### Crystals of space group Pnma that contain oxygen: band gap and maximum atomic spin moment

Below are 9 crystals of space group Pnma that contain oxygen. For each one, the table gives band gap and maximum atomic spin moment. The values come from r2SCAN calculations in the unnamed code. The atomic positions and cells were first relaxed with PBE.

```
crystal   band gap (eV)  max. spin moment of an atom (μB)
LuCrO3              2.2                              2.42
YCrO3               2.1                              2.41
LaCrO3              1.8                              2.40
FeHO2               1.5                              3.73
NaMnAsO4            1.4                              4.19
LiMnAsO4            1.4                              4.22
NaFeAsO4            0.5                              3.43
VSeO5               0.0                              0.85
YNiO3               0.0                              0.96
```

Is band gap related to maximum atomic spin moment in this table? Not in any clear way. For the 3 crystals that contain chromium, the mean band gap comes to 2.0 eV. For all other crystals, it comes to 0.8 eV.